# Calculated outward shift of the neighbours and maximum shift of a host atom for cadmium vacancies

Below you will find 18 cadmium vacancies. Their outward shift of the neighbours and maximum shift of a host atom were calculated with Stillinger-Weber, and LAMMPS was the program used.

| crystal | crystal structure | defect | mean outward shift of neighbours (Å) | max. shift of a host atom (Å) |
|---|---|---|---|---|
| ZnCd4Te5 | R3m | Cd vacancy (site 4 of 4), cell of 29 atoms | -0.552 | 0.555 |
| Zn3Cd2HgTe6 | P3m1 | Cd vacancy (site 2 of 2), cell of 35 atoms | -0.538 | 0.555 |
| ZnCd2Te3 | P3m1 | Cd vacancy (site 2 of 2), cell of 23 atoms | -0.534 | 0.611 |
| Zn3Cd3SeS5 | P3m1 | Cd vacancy (site 1 of 3), cell of 35 atoms | -0.467 | 0.548 |
| ZnCd5Te5S | P3m1 | Cd vacancy (site 3 of 5), cell of 35 atoms | -0.351 | 0.492 |
| Zn3CdSe3S | R3m | Cd vacancy, cell of 31 atoms | -0.334 | 0.470 |
| Zn2Cd4Se5S | P3m1 | Cd vacancy (site 3 of 4), cell of 35 atoms | -0.333 | 0.450 |
| Zn2Cd2TeSe3 | P3m1 | Cd vacancy (next to 4 Se), cell of 31 atoms | -0.029 | 0.035 |
| ZnCd2S3 | Cmc2_1 | Cd vacancy (site 2 of 2), cell of 23 atoms | -0.018 | 0.062 |
| Cd5Se4S | Imm2 | Cd vacancy (next to 4 Se), cell of 29 atoms | -0.017 | 0.025 |
| ZnCd6S7 | R3 | Cd vacancy (site 2 of 2), cell of 27 atoms | -0.007 | 0.047 |
| ZnCd5Se5S | Pm | Cd vacancy (site 5 of 5), cell of 23 atoms | -0.004 | 0.082 |
| ZnCd3S4 | P3m1 | Cd vacancy (site 1 of 3), cell of 31 atoms | 0.005 | 0.106 |
| Cd5HgSeS5 | P31m | Cd vacancy (next to 4 S), cell of 35 atoms | 0.013 | 0.015 |
| ZnCd5Te3Se3 | Cm | Cd vacancy (site 1 of 5), cell of 35 atoms | 0.016 | 0.150 |
| Cd5Se2S3 | R3m | Cd vacancy (site 2 of 5), cell of 29 atoms | 0.026 | 0.042 |
| Cd5TeSeS3 | R3m | Cd vacancy (site 4 of 5), cell of 29 atoms | 0.051 | 0.072 |
| Cd3HgTe3S | P3m1 | Cd vacancy (next to 3 S and 1 Te), cell of 31 atoms | 0.111 | 0.157 |

The largest outward shift of the neighbours belongs to the Cd vacancy in Cd3HgTe3S, at 0.111 Å. At the other end sits the Cd vacancy in ZnCd4Te5, whose outward shift of the neighbours of -0.552 Å is the smallest in the table. As a general pattern, the outward shift of the neighbours tends to be smaller where the maximum shift of a host atom is larger. Some crystals may not follow it.

Not every pair follows it. Compare the Cd vacancy in Cd3HgTe3S and the Cd vacancy in Zn2Cd2TeSe3: the maximum shift of a host atom of the Cd vacancy in Cd3HgTe3S is 0.157 Å, that of the Cd vacancy in Zn2Cd2TeSe3 is 0.035 Å, but for the outward shift of the neighbours we find 0.111 Å for the Cd vacancy in Cd3HgTe3S and -0.029 Å for the Cd vacancy in Zn2Cd2TeSe3, so the outward shift of the neighbours of the Cd vacancy in Cd3HgTe3S is larger. Splitting the table into two groups helps. Those that contain zinc, 13 crystals in all, average -0.242 Å in outward shift of the neighbours, compared with 0.037 Å for the rest.